## Computed values of density, volume per atom and formation energy for crystals that contain cobalt

The table below contains 11 crystals that contain cobalt, together with their density, volume per atom and formation energy as calculated in VASP with r2SCAN. The mean atomic mass follows from the chemical formula alone and is not a result of the calculations.

| crystal | density (g/cm³) | volume per atom (Å³) | mean atomic mass (u) | formation energy (eV/atom) |
|---|---|---|---|---|
| Ta4CoP (P4/mcc) | 14.6 | 15.476 | 135.62 | -0.47 |
| CoCuAu2Sn4 (P2/m) | 10.3 | 19.892 | 123.91 | -0.06 |
| La3Co2 (R-3) | 7.1 | 24.997 | 106.92 | 0.06 |
| In3CoNi2 (Cmmm) | 8.5 | 17.015 | 86.80 | -0.10 |
| CoPd3Pt4Si8 (Pm) | 9.9 | 14.511 | 86.45 | -0.59 |
| Co6NiPd (Pmm2) | 9.5 | 11.290 | 64.84 | 0.02 |
| NbCo6Si2Ge4 (P-6m2) | 8.3 | 12.251 | 61.01 | -0.24 |
| CdCo3N (Pm-3m) | 9.0 | 11.208 | 60.64 | 0.03 |
| Co2Ni (Cm) | 9.2 | 10.600 | 58.85 | -0.02 |
| Co2SeS (P-6m2) | 7.1 | 13.360 | 57.22 | -0.20 |
| TiCoCu (Imma) | 7.5 | 12.524 | 56.78 | -0.06 |

In most cases, the crystals with a higher mean atomic mass are also those with a larger volume per atom. An exception is found in Co6NiPd and Co2SeS: although the mean atomic mass of Co6NiPd is higher (64.84 u against 57.22 u), its volume per atom is smaller than that of Co2SeS (11.290 Å³ against 13.360 Å³). The volume per atom ranges from 10.600 Å³ for Co2Ni to 24.997 Å³ for La3Co2.